This table holds 9 crystals of space group P-43m. Each row gives the mean nearest-neighbour distance and minimum optical phonon frequency, calculated with PET-MAD-S 1.6 in UPET.

```
crystal,mean nearest-neighbour distance (Å),min. optical phonon at Γ (cm⁻¹)
Mg4Cl5F3,2.528,-196.43
Nb4Ge3C,2.235,-39.90
Cd3HgSe4,2.660,24.21
Al3SbAs4,2.515,29.47
Cu3AsS4,2.269,84.28
GeSn4C3,2.279,92.20
Ta4GeC3,2.160,96.75
GaB3P4,2.046,194.53
Si5C3,1.985,275.06
```

Si5C3 has the highest minimum optical phonon frequency in the table, at 275.06 cm⁻¹. Mg4Cl5F3 has the lowest, at -196.43 cm⁻¹. The mean nearest-neighbour distance and the minimum optical phonon frequency tend to move in opposite directions. A larger mean nearest-neighbour distance usually goes with a lower minimum optical phonon frequency. Nb4Ge3C has a mean nearest-neighbour distance of 2.235 Å and a minimum optical phonon frequency of -39.90 cm⁻¹. Al3SbAs4 has a larger mean nearest-neighbour distance, 2.515 Å. Its minimum optical phonon frequency, 29.47 cm⁻¹, is nonetheless higher. This pair goes against the trend. Mg4Cl5F3 and Al3SbAs4 have nearly the same mean nearest-neighbour distance, 2.528 Å and 2.515 Å. Their minimum optical phonon frequency differs clearly: -196.43 cm⁻¹ against 29.47 cm⁻¹. Read each negative number in this phonon table as an imaginary frequency. The structure with such a frequency is unstable in its present form.